The following Young's modulus, lattice parameter a, Debye temperature and longitudinal speed of sound of 13 crystals of space group Fm-3m that contain oxygen come from calculations I ran in the unnamed plane-wave code with PBEsol.

```
crystal    Young's modulus (GPa)  a (Å)  elastic Debye temperature (K)  longitudinal speed of sound (km/s)
Y6Al2O                    104.64  9.453                            344                               5.110
Sc6Al2O                   131.54  8.747                            494                               6.782
Ba2ZrPbO6                 199.39  8.446                            438                               5.784
Ba2ZrPdO6                 242.97  8.133                            516                               6.493
Ba2SbPO6                  190.69  8.044                            469                               6.135
Ba2TaGaO6                 231.78  8.029                            477                               6.039
Ba2TiMoO6                 272.02  7.980                            569                               7.011
Ba2GaOsO6                 223.14  7.961                            462                               5.872
Ba2TaAlO6                 261.91  7.938                            526                               6.406
RbKW2O6                   334.64  7.872                            588                               7.051
LiInW2O6                  250.70  7.826                            499                               6.579
BaCaTi2O6                 285.63  7.820                            684                               8.123
Ba2TiSiO6                 307.63  7.731                            643                               7.476
```

As a rule, a higher Young's modulus goes with a smaller lattice parameter a here, with some exceptions. Ba2ZrPdO6 and Ba2GaOsO6 go against this: Ba2ZrPdO6 has the higher Young's modulus of the two (242.97 GPa against 223.14 GPa), yet its lattice parameter a is larger (8.133 Å against 7.961 Å). There is a further exception in my results. For Ba2TiMoO6 I obtain a Young's modulus of 272.02 GPa and a lattice parameter a of 7.980 Å, whereas for LiInW2O6 the values are 250.70 GPa and 7.826 Å. So Ba2TiMoO6 has the higher Young's modulus, yet its lattice parameter a is larger than that of LiInW2O6.